**Table of transverse speed of sound, Poisson's ratio and Young's modulus: crystals that contain gallium**

This entry records transverse speed of sound, Poisson's ratio and Young's modulus for 20 crystals that contain gallium. None of the values are measured: each comes from a PET-OMat-S+D3(BJ) calculation in UPET 0.3.1.

```
crystal        structure  transverse speed of sound (km/s)  Poisson's ratio  Young's modulus (GPa)
Sc5GaInN7             Cm                             4.828           0.2409                  310.2
AlGa4P5              R3m                             3.636           0.2494                  125.2
Ga5Sb3AsP             P1                             2.557           0.2511                   86.9
Al2GaAs3              Cc                             3.066           0.2642                  100.4
Al2Ga4Sb3As3        P3m1                             2.552           0.2671                   81.9
Sc3Ga2InN6            C2                             4.329           0.2684                  283.3
Al5Ga3Sb7As           P1                             2.520           0.2690                   75.3
Ga2InP3             P3m1                             3.015           0.2727                  101.4
Al3Ga3Sb3As2P       P31c                             2.637           0.2773                   81.6
AlGaRu              Fdd2                             3.391           0.2775                  234.0
Ga4In3P7             R3m                             2.916           0.2779                   96.4
AlGaInAs3             P1                             2.579           0.2814                   83.7
Ga2InSb3            C222                             2.050           0.2834                   60.1
GaIn2SbAs2            Cm                             2.152           0.2876                   66.0
GaInBiAs             R3m                             1.872           0.2904                   58.1
GaIn2As3           I-4m2                             2.246           0.2918                   71.0
AlGa2In3Sb6         P3m1                             1.936           0.3025                   52.5
TaGaC2            P6_3mc                             2.484           0.3520                  141.1
Y4AlGaN6              R3                             2.730           0.3661                   99.5
K2GaAgF6           Fm-3m                             1.853           0.3813                   36.6
```

On the whole, crystals with a higher transverse speed of sound have a lower Poisson's ratio. The tendency is not without exceptions. AlGaRu goes against this: its transverse speed of sound is higher than that of Ga5Sb3AsP (3.391 km/s against 2.557 km/s), yet its Poisson's ratio is higher (0.2775 against 0.2511). Y4AlGaN6 and Ga2InSb3 are a further exception: Y4AlGaN6 has the higher transverse speed of sound (2.730 km/s against 2.050 km/s), yet its Poisson's ratio is higher, at 0.3661 against 0.2834. Although the transverse speed of sound of Al5Ga3Sb7As (2.520 km/s) is close to that of TaGaC2 (2.484 km/s), the Poisson's ratio is quite different, 0.2690 for Al5Ga3Sb7As and 0.3520 for TaGaC2. The Poisson's ratio is highest for K2GaAgF6 (0.3813) and lowest for Sc5GaInN7 (0.2409).

Calculations of this kind do not show whether all of these crystals can be made, and some exist only on paper.